Crystals that contain titanium compared by Poisson's ratio, Young's modulus, formation energy and density

The table lists the Poisson's ratio, Young's modulus, formation energy and density of 14 crystals that contain titanium, all calculated with PBEsol in VASP 6.6.1.

| crystal | Poisson's ratio | Young's modulus (GPa) | formation energy (eV/atom) | density (g/cm³) |
|---|---|---|---|---|
| RbTiPBr2 (P-6m2) | 0.40 | 24.05 | -1.07 | 3.72 |
| TiTaNb2 (Heusler) | 0.42 | 77.75 | 0.03 | 9.99 |
| TiNbC (R3m) | 0.42 | 90.88 | -0.61 | 6.34 |
| Ti3W5 (R32) | 0.40 | 137.36 | 0.05 | 13.91 |
| TiNiSi2 (P4/mmm) | 0.36 | 144.67 | -0.60 | 5.43 |
| Mg2TiSiO6 (Cm) | 0.27 | 158.53 | -2.91 | 3.38 |
| Ti3AlN4 (P3m1) | 0.37 | 159.64 | -1.43 | 4.07 |
| TiPd7 (Fm-3m) | 0.34 | 196.16 | -0.33 | 11.33 |
| TiRu2 (Cmmm) | 0.36 | 203.52 | -0.26 | 9.86 |
| TiSiO4 (I-4m2) | 0.31 | 246.56 | -2.92 | 3.85 |
| ZrTiCo2P2 (P-4m2) | 0.28 | 253.04 | -1.06 | 6.29 |
| TiN (WC type) | 0.25 | 419.25 | -1.60 | 5.38 |
| Ti4BN3 (Pm-3m) | 0.22 | 455.00 | -1.62 | 5.24 |
| ScTi2N3 (Immm) | 0.21 | 460.16 | -1.99 | 5.14 |

Of all entries, ScTi2N3 shows the highest Young's modulus (460.16 GPa), while RbTiPBr2 shows the lowest Young's modulus (24.05 GPa). Where the Poisson's ratio is higher, the Young's modulus tends to be lower. The tendency fails for TiRu2 against Mg2TiSiO6: the Poisson's ratio of TiRu2 is higher (0.36 versus 0.27), and still its Young's modulus is higher (203.52 GPa versus 158.53 GPa). The 4 crystals that contain nitrogen have a mean Young's modulus of 373.51 GPa, while the others average 153.25 GPa.